## Calculated formation energy, maximum zone-centre phonon frequency without LO shift and minimum direct gap of crystals that contain silver

Calculated with vdW-DF-cx in SIESTA, the formation energy, maximum zone-centre phonon frequency without LO shift and minimum direct gap of 8 crystals that contain silver are summarized in the following table. Unlike the other columns, the mean atomic mass is obtained from the formula rather than from the calculations.

<table>
<tr><th>crystal</th><th>structure</th><th>formation energy (eV/atom)</th><th>mean atomic mass (u)</th><th>max. phonon at Γ, no LO shift (cm⁻¹)</th><th>minimum direct gap (eV)</th></tr>
<tr><td>Al2CuAgO4</td><td>P-6m2</td><td>−2.13</td><td>36</td><td>811.11</td><td>1.927</td></tr>
<tr><td>Ag3SBr</td><td>R3</td><td>−0.23</td><td>87</td><td>282.34</td><td>1.025</td></tr>
<tr><td>Cu3AgO2</td><td>R-3m</td><td>−0.35</td><td>55</td><td>624.47</td><td>0.701</td></tr>
<tr><td>AgAsBr4</td><td>C2/m</td><td>−0.69</td><td>84</td><td>222.25</td><td>1.063</td></tr>
<tr><td>Ag3SCl</td><td>R3</td><td>−0.24</td><td>78</td><td>287.31</td><td>0.984</td></tr>
<tr><td>TaAgS3</td><td>R3c</td><td>−0.79</td><td>77</td><td>460.56</td><td>0.930</td></tr>
<tr><td>AlAgSeS</td><td>I2_12_12_1</td><td>−0.71</td><td>61</td><td>430.59</td><td>1.715</td></tr>
<tr><td>CuAgBr2</td><td>P-4m2</td><td>−0.36</td><td>83</td><td>164.05</td><td>0.948</td></tr>
</table>

Among the crystals listed, the highest maximum zone-centre phonon frequency without LO shift is found for Al2CuAgO4, at 811.11 cm⁻¹, while CuAgBr2 has the lowest, at 164.05 cm⁻¹. Crystals with a higher maximum zone-centre phonon frequency without LO shift tend to have a lower mean atomic mass. Exceptions do occur. Ag3SBr has a higher maximum zone-centre phonon frequency without LO shift than CuAgBr2 (282.34 cm⁻¹ against 164.05 cm⁻¹), yet its mean atomic mass is higher (87 u against 83 u). Averaged over the 3 crystals that contain bromine, the maximum zone-centre phonon frequency without LO shift is 222.88 cm⁻¹. The remaining ones average 522.81 cm⁻¹.